For 12 crystals that contain indium, the band gap and mean nearest-neighbour distance were computed with r2SCAN. The program used was VASP. The table summarises the results. The mean atomic mass given in the table is not a result of the calculations. It follows directly from the chemical formula.

| crystal | structure | mean atomic mass (u) | band gap (eV) | mean nearest-neighbour distance (Å) |
|---|---|---|---|---|
| InAu4Sb | R3 | 171 | 0.000 | 2.83 |
| La2In8Co | P4/mmm | 114 | 0.000 | 3.05 |
| In3Ag2 | P-3m1 | 112 | 0.000 | 2.87 |
| Nb6InPb | Pm-3 | 110 | 0.000 | 2.73 |
| Al3Ga2InTe6 | Cm | 92 | 0.000 | 2.88 |
| Al2GaIn5Sb2As6 | Pm | 87 | 0.000 | 2.58 |
| Al2GaIn2Sb3As2 | Pm | 87 | 0.206 | 2.60 |
| In2AsP | F-43m | 84 | 0.502 | 2.58 |
| AlInB2Sb4 | P-4m2 | 81 | 0.000 | 2.46 |
| AlIn5As4N2 | Pmm2 | 77 | 0.000 | 2.30 |
| Y2ScInN4 | I4/mmm | 49 | 0.999 | 2.33 |
| MgIn2SnO6 | P-6m2 | 47 | 0.297 | 2.03 |

Among these crystals, the mean nearest-neighbour distance is largest for La2In8Co and smallest for MgIn2SnO6, with values of 3.05 Å and 2.03 Å respectively. Broadly speaking, the mean nearest-neighbour distance increases with the mean atomic mass in this set, so that a higher mean atomic mass generally means a larger mean nearest-neighbour distance. The trend does not hold for InAu4Sb and Al3Ga2InTe6. Although the mean atomic mass of InAu4Sb is higher (171 u compared with 92 u), its mean nearest-neighbour distance of 2.83 Å is smaller than the 2.88 Å of Al3Ga2InTe6.